Using VASP 6.6.1, we computed the net spin moment per atom and product of resistivity and mean free path of 14 crystals that contain cobalt at the PBE level. The results are listed in the table.

| crystal | net moment per atom (μB) | resistivity × mean free path (×10⁻¹⁶ Ω m²) |
|---|---|---|
| Co3Rh (P-6m2) | 1.43 | 6.701 |
| CoRu2Mo (P-6m2) | 0.37 | 5.946 |
| FeCo3 (P-3m1) | 1.81 | 6.602 |
| TiAlCoMo (F-43m) | 0.73 | 9.551 |
| CoCuRu (I4mm) | 0.17 | 6.606 |
| CoIr3 (Imm2) | 0.68 | 6.573 |
| AlCoNiCu (F-43m) | 0.26 | 6.735 |
| CoNiSn2 (P4/mmm) | 0.12 | 11.586 |
| Co2PdPt (P4/mmm) | 1.14 | 6.695 |
| Co2NiPd (Pmmm) | 1.17 | 6.936 |
| CoNi2Ru (Cmmm) | 0.81 | 5.699 |
| CoSe2 (Pnnm) | 0.14 | 14.705 |
| FeCo (CsCl type) | 2.26 | 7.635 |
| CoNiPt (I4mm) | 0.94 | 6.280 |

The product of resistivity and mean free path ranges from 5.699 ×10⁻¹⁶ Ω m² for CoNi2Ru to 14.705 ×10⁻¹⁶ Ω m² for CoSe2. Within this set, the product of resistivity and mean free path and the net spin moment per atom show no clear relation to each other. AlCoNiCu and Co2PdPt have nearly the same product of resistivity and mean free path (6.735 ×10⁻¹⁶ Ω m² and 6.695 ×10⁻¹⁶ Ω m²) but clearly different values of the net spin moment per atom (0.26 μB and 1.14 μB).